### Crystals that contain hafnium: calculated degree of spin polarisation near the Fermi level, density of states near the Fermi level, mean nearest-neighbour distance and net spin moment per atom

Calculated values of the degree of spin polarisation near the Fermi level, density of states near the Fermi level, mean nearest-neighbour distance and net spin moment per atom are reported for 10 crystals that contain hafnium. The unnamed code was used throughout, with PBEsol as the method.

```
crystal     structure  degree of spin polarisation (%)  DOS within 0.2 eV of the Fermi level (states/eV per atom)  mean nearest-neighbour distance (Å)  net moment per atom (μB)
HfMnCo           Imma                                6                                                       1.12                                 2.50                     0.389
Hf2Ti2VN5        Imm2                                6                                                       0.51                                 2.13                     0.035
HfVMn2        Heusler                               19                                                       0.74                                 2.58                     0.115
HfCrN2          P-6m2                               30                                                       0.52                                 2.12                     0.423
ZrHfV2N4         Cmmm                               36                                                       0.73                                 2.17                     0.226
Hf2Cr3N5       I4/mmm                               37                                                       0.54                                 2.03                     0.746
ZrHfCo4Ni4       Cmmm                               52                                                       1.02                                 2.38                     0.614
SrHfFe2O6         R32                               77                                                       0.41                                 1.98                     0.595
HfVO4            Cmmm                              100                                                       0.58                                 1.95                     0.167
Hf2VO6          P-3m1                              100                                                       0.33                                 2.09                     0.111
```

Within this set, the net spin moment per atom and the density of states near the Fermi level appear to be unrelated. When the crystals are grouped, the 5 that contain vanadium show a mean net spin moment per atom of 0.131 μB, while the remainder show 0.553 μB. Of all entries, Hf2Cr3N5 shows the largest net spin moment per atom (0.746 μB) and Hf2Ti2VN5 the smallest (0.035 μB).